### Films that contain silicon compared by density of states near the Fermi level and work function

The table below lists the density of states near the Fermi level and work function of 11 films that contain silicon, calculated with LDA in CP2K. The structures used here come from an earlier relaxation with PBEsol.

| crystal | crystal structure | film | DOS within 0.2 eV of the Fermi level (states/eV per atom) | work function (eV) |
|---|---|---|---|---|
| CoNiSi4(110) | I4_1/amd | 5.7 Å | 0.581 | 5.050 |
| Si3Ge2C(100) | I-4m2 | 5.4 Å | 0.422 | 5.035 |
| CoNi2Si6(10-10) | P-3m1 | 13.0 Å | 0.307 | 4.922 |
| TiNiSi(100) | Pnma | 9.1 Å | 0.671 | 4.793 |
| TiNiSi2(100) | Pmn2_1 | 3.8 Å | 0.615 | 4.704 |
| NiSi2(111) | fluorite | 15.6 Å | 0.323 | 4.662 |
| TiCoNiSi2(100) | I-4m2 | 7.1 Å | 0.851 | 4.624 |
| TiVSi2Ge2(110) | F222 | 8.2 Å | 0.744 | 4.291 |
| TiMoSi2(010) | P-6m2 | 5.8 Å | 1.008 | 4.017 |
| CaSi(100) | Cmcm | 6.7 Å | 0.767 | 3.584 |
| ZrSi(100) | Pnma | 3.5 Å | 0.885 | 3.348 |

Looking at the density of states near the Fermi level, CoNi2Si6(10-10) is at the low end of the table with 0.307 states/eV per atom and TiMoSi2(010) at the high end with 1.008 states/eV per atom. In general, where the density of states near the Fermi level is higher, the work function is smaller, with some exceptions. CoNiSi4(110) and CoNi2Si6(10-10) go against this: CoNiSi4(110) has a density of states near the Fermi level of 0.581 states/eV per atom and CoNi2Si6(10-10) one of 0.307 states/eV per atom, but the work function is 5.050 eV for CoNiSi4(110) and 4.922 eV for CoNi2Si6(10-10), so that of CoNiSi4(110) is larger. Likewise, TiNiSi(100) does not follow the pattern relative to NiSi2(111). Its density of states near the Fermi level is higher (0.671 states/eV per atom, compared with 0.323 states/eV per atom for NiSi2(111)), and yet its work function of 4.793 eV is larger than the value of 4.662 eV for NiSi2(111). For the 5 crystals that contain titanium, the mean density of states near the Fermi level is 0.778 states/eV per atom, while the other crystals average 0.547 states/eV per atom.